Using the unnamed code with PBEsol, the lattice parameter a and band gap were calculated for 13 crystals of space group P-31m that contain oxygen, and the results are collected in the table below. The column with the mean atomic mass follows from the formula alone and is not a calculated result.

| crystal | mean atomic mass (u) | a (Å) | band gap (eV) |
|---|---|---|---|
| Li3AlGa2O6 | 23.6 | 4.938 | 4.49 |
| SrTa2O6 | 60.6 | 5.298 | 4.40 |
| SrAs2O6 | 37.1 | 4.886 | 3.62 |
| SrSb2O6 | 47.5 | 5.300 | 2.96 |
| PbSb2O6 | 60.7 | 5.332 | 1.96 |
| NiSb2O6 | 44.2 | 5.181 | 0.72 |
| CoAs2O6 | 33.9 | 4.798 | 0.25 |
| CdCu2SnO4 | 52.8 | 5.758 | 0.00 |
| Ti6O | 43.3 | 5.052 | 0.00 |
| SrRu2O6 | 42.9 | 5.243 | 0.00 |
| CaRu2O6 | 37.6 | 5.196 | 0.00 |
| BaRu2O6 | 48.4 | 5.280 | 0.00 |
| Ti6NO2 | 37.0 | 5.102 | 0.00 |

Crystals with a higher mean atomic mass mostly have a larger lattice parameter a as well, although this is a tendency and not a strict rule. An exception is NiSb2O6: its mean atomic mass is higher than that of SrRu2O6 (44.2 u against 42.9 u), yet its lattice parameter a is smaller (5.181 Å against 5.243 Å). A further exception is Ti6O. Its mean atomic mass is higher than that of CaRu2O6 (43.3 u compared with 37.6 u), yet its lattice parameter a (5.052 Å) is smaller than that of CaRu2O6 (5.196 Å). For CaRu2O6 5.196 Å, SrRu2O6 5.243 Å, BaRu2O6 5.280 Å, where only one element is replaced by the next one down its group, the lattice parameter a goes up with each step. Among these crystals, the lattice parameter a is largest for CdCu2SnO4 (5.758 Å) and smallest for CoAs2O6 (4.798 Å). The band gaps from PBEsol are usually below the measured band gaps.